Using VASP with PBE+D3(BJ), we calculated the volume per atom and density of states near the Fermi level of 7 crystals that contain scandium, and the results are collected in the table. Only the formula is needed for the mean atomic mass, so it is not a result of the calculations.

```
crystal             mean atomic mass (u)  volume per atom (Å³)  DOS within 0.2 eV of the Fermi level (states/eV per atom)
Sc2Sb2Te3 (R-3m)                   102.3                28.034                                                       0.98
Sc2GeTe2Se2 (R3m)                   82.2                26.668                                                       0.80
ScTaBi2Cl2 (P2/m)                  119.1                24.095                                                       0.51
ScNbAs2Cl2 (P-6m2)                  59.8                19.869                                                       0.65
ScSe (rock salt)                    62.0                19.724                                                       0.60
ScCuBr2F2 (P4mm)                    51.1                18.498                                                       0.16
Sc4CCl4O (P2/m)                     35.0                17.301                                                       0.31
```

As a rule, though not always, the entries with a larger volume per atom also show a higher density of states near the Fermi level. ScTaBi2Cl2 and ScNbAs2Cl2 run against this tendency: ScTaBi2Cl2 has the larger volume per atom of the two (24.095 Å³ against 19.869 Å³), yet its density of states near the Fermi level is lower (0.51 states/eV per atom against 0.65 states/eV per atom). Values of volume per atom range from 17.301 Å³ for Sc4CCl4O up to 28.034 Å³ for Sc2Sb2Te3.